Calculated band gap, density and volume per atom for crystals that contain indium

The unnamed code was used with PBE to calculate band gap, density and volume per atom. The calculations cover 16 crystals that contain indium. The table below gives the results. The column for mean atomic mass does not come from the calculations. It is derived from the formula of each crystal.

| crystal | structure | band gap (eV) | mean atomic mass (u) | density (g/cm³) | volume per atom (Å³) |
|---|---|---|---|---|---|
| Na12In2CuAgO8 | Amm2 | 0.00 | 33.5 | 2.993 | 18.6 |
| AlGaInP3 | Cm | 1.47 | 50.7 | 3.735 | 22.6 |
| Al2In2AsP3 | Cmm2 | 1.19 | 56.4 | 3.885 | 24.1 |
| AlInAs2 | Pmn2_1 | 0.44 | 72.9 | 4.605 | 26.3 |
| InBr | Cmcm | 1.27 | 97.4 | 4.730 | 34.2 |
| Ga4In2As3P3 | Cm | 0.42 | 68.9 | 4.768 | 24.0 |
| YGaIn2P4 | Pmm2 | 0.00 | 64.0 | 5.067 | 21.0 |
| Al3GaIn2N6 | P3m1 | 1.02 | 38.7 | 5.120 | 12.6 |
| Ga3InSb4 | R3m | 0.00 | 101.4 | 5.322 | 31.6 |
| InPbI3 | Cmcm | 1.93 | 140.5 | 5.430 | 43.0 |
| Ga2In3As3N2 | Cm | 0.00 | 73.7 | 5.818 | 21.0 |
| In2Tl2CdAs4Se | R3m | 0.00 | 112.9 | 6.108 | 30.7 |
| Gd3Sc4InO12 | P3m1 | 2.03 | 47.9 | 6.301 | 12.6 |
| Ga3InO6 | R32 | 1.86 | 42.0 | 6.451 | 10.8 |
| YScAl2In4N8 | Fmm2 | 0.46 | 47.4 | 6.546 | 12.0 |
| In2Ag3 | R-3m | 0.00 | 110.7 | 8.928 | 20.6 |

Knowing the mean atomic mass of a crystal in this table says little about its band gap. The mean atomic mass is almost equal for Gd3Sc4InO12 (47.9 u) and YScAl2In4N8 (47.4 u). The band gap, however, is 2.03 eV for the first and 0.46 eV for the second. PBE usually gives volumes slightly larger than measured ones. The densities are therefore slightly too low.